### Degree of spin polarisation near the Fermi level, Fermi velocity and net spin moment per atom of crystals that contain ruthenium

For 9 crystals that contain ruthenium we compute the degree of spin polarisation near the Fermi level, Fermi velocity and net spin moment per atom with PW91, using FLEUR, and collect the results in the table below. The crystal structures used here come from an earlier relaxation with PBEsol.

```
crystal	structure	degree of spin polarisation (%)	mean Fermi velocity (×10⁵ m/s)	net moment per atom (μB)
Co2RhRu	P4/mmm	5.03	3.7	0.545
Co2RhRu	P3m1	8.31	3.7	0.748
Ag3Ru	Cmmm	8.64	4.7	0.202
Fe2NiRu	P4/mmm	10.69	2.3	1.288
Co2NiRu	Cmmm	16.35	2.9	0.828
AgRu3	Cu3Au type	17.64	3.5	0.371
AlCo2Ru	Heusler	18.85	3.2	1.022
CoRu	CsCl type	50.15	3.3	0.785
CdNi2Ru	Heusler	55.83	1.6	0.541
```

The degree of spin polarisation near the Fermi level spans a range from 5.03 % for Co2RhRu (P4/mmm) to 55.83 % for CdNi2Ru. On the whole, the degree of spin polarisation near the Fermi level falls as the Fermi velocity rises, although the trend admits exceptions. One exception concerns CoRu and Fe2NiRu: CoRu has the higher Fermi velocity, 3.3 ×10⁵ m/s compared with 2.3 ×10⁵ m/s, but its degree of spin polarisation near the Fermi level, 50.15 %, is higher than the 10.69 % of Fe2NiRu.